### Comparing crystals that contain scandium by band gap, Fermi velocity and volume per atom

The table below lists the band gap, Fermi velocity and volume per atom of 6 crystals that contain scandium, all calculated with PBEsol in VASP.

| crystal | band gap (eV) | mean Fermi velocity (×10⁵ m/s) | volume per atom (Å³) |
|---|---|---|---|
| ScHfGaAu (F-43m) | 0.0 | 2.08 | 18.6 |
| ScAl2 (P6/mmm) | 0.0 | 5.39 | 18.0 |
| ScGa2 (P6/mmm) | 0.0 | 5.67 | 17.1 |
| ScCu2Pd (P4/mmm) | 0.0 | 3.07 | 14.4 |
| ScNbC2 (P4/mmm) | 0.0 | 4.68 | 11.4 |
| ScBN2 (P4/mmm) | 0.0 | 4.80 | 9.1 |

Within this table, knowing the Fermi velocity of a crystal does not help to predict its volume per atom in any clear way. Among these crystals, ScHfGaAu has the largest volume per atom (18.6 Å³). The smallest value, 9.1 Å³, is found for ScBN2.